Calculations with MACE-MPA-0 in MACE 0.3.16 give the estimated Vickers hardness and transverse speed of sound listed below for 11 crystals of space group Cm that contain arsenic.

| crystal | estimated Vickers hardness (GPa) | transverse speed of sound (km/s) |
|---|---|---|
| In6Sb5As | 2.62 | 1.8 |
| GaIn2As3 | 3.72 | 2.2 |
| Ga6Sb5As | 3.90 | 2.2 |
| Al2InSb2As | 3.42 | 2.2 |
| AlGaInSb2As | 3.69 | 2.2 |
| AlGa2InSbAs3 | 4.02 | 2.3 |
| AlGa3InAs4N | 4.70 | 2.5 |
| Al6Sb5As | 3.89 | 2.5 |
| Al3In2As3P2 | 4.82 | 2.8 |
| Al8In2Sb2As3P5 | 4.87 | 3.0 |
| B6Sb5As | 8.25 | 3.1 |

In most cases, the crystals with a higher estimated Vickers hardness are also those with a higher transverse speed of sound. The tendency does not hold for every pair. For AlGa2InSbAs3, the estimated Vickers hardness is higher than for Al6Sb5As (4.02 GPa and 3.89 GPa), but the transverse speed of sound is lower (2.3 km/s and 2.5 km/s).